For 10 crystals of space group P6_3/mmc that contain magnesium, I calculated the formation energy, bulk modulus and mean nearest-neighbour distance with PBEsol in the unnamed plane-wave code, and the results are in the table below. The mean atomic mass in the table is not a calculated result. It follows directly from the formula.

```
crystal   formation energy (eV/atom)  bulk modulus (GPa)  mean nearest-neighbour distance (Å)  mean atomic mass (u)
CaMg2                        -0.1203                  31                                3.225                    30
Mg3Sn                        -0.1425                  44                                3.134                    48
YMgGe                        -0.5803                  69                                2.831                    62
Mg2Ag                         0.1690                  36                                2.821                    52
MgScGe                       -0.5105                  75                                2.763                    47
Mg2PtSn                      -0.5773                  92                                2.702                    91
MgHfSi                       -0.2016                 107                                2.702                    77
Mg3ZnAg2                      0.0543                  53                                2.682                    59
MgCuP                        -0.4157                  91                                2.446                    40
MgWN2                        -1.0539                 273                                2.124                    59
```

Broadly speaking, a crystal with a larger mean nearest-neighbour distance has a lower bulk modulus, but the pattern is not strict. MgScGe and Mg3ZnAg2 go the other way. The mean nearest-neighbour distance is 2.763 Å for MgScGe and 2.682 Å for Mg3ZnAg2, so larger for MgScGe, but the bulk modulus of MgScGe is higher, 75 GPa against 53 GPa. The largest mean nearest-neighbour distance belongs to CaMg2 (3.225 Å), while MgWN2 has the smallest (2.124 Å).